# Crystals that contain calcium: elastic constant C13 and volume per atom

The data set covers 12 crystals that contain calcium. For each of them the table gives the elastic constant C13 and volume per atom, calculated with PBEsol in Quantum ESPRESSO.

```
crystal   structure  C13 (GPa)  volume per atom (Å³)
CaBe2N2       P-3m1      78.50                 9.002
CaTeO4       I4_1/a      43.69                12.977
CaCrO4     I4_1/amd      47.64                13.497
CaMgZnO3       P3m1      69.43                13.518
CaSiO3         R-3c      47.28                13.575
CaNi2As2     I4/mmm      73.22                16.072
CaYPS        P4/mmm      24.73                22.116
Ca2N           R-3m       6.25                23.195
Ca3SeS2       P-3m1      37.28                23.271
CaCd2As2      P-3m1      30.85                23.529
CaCrS4     I4_1/amd      24.26                23.668
SrCaPCl      P4/mmm      11.86                26.077
```

I find the highest elastic constant C13 for CaBe2N2 (78.50 GPa) and the lowest elastic constant C13 for Ca2N (6.25 GPa). I see a tendency for crystals with a higher elastic constant C13 to have a smaller volume per atom, with some exceptions.

This does not hold for CaNi2As2 and CaTeO4: CaNi2As2 has the higher elastic constant C13 of the two, 73.22 GPa against 43.69 GPa, and still the larger volume per atom, 16.072 Å³ against 12.977 Å³. Ca3SeS2 is a further exception when compared with CaYPS. Its elastic constant C13 of 37.28 GPa is higher than the 24.73 GPa of CaYPS, and still its volume per atom of 23.271 Å³ is larger than the 22.116 Å³ of CaYPS.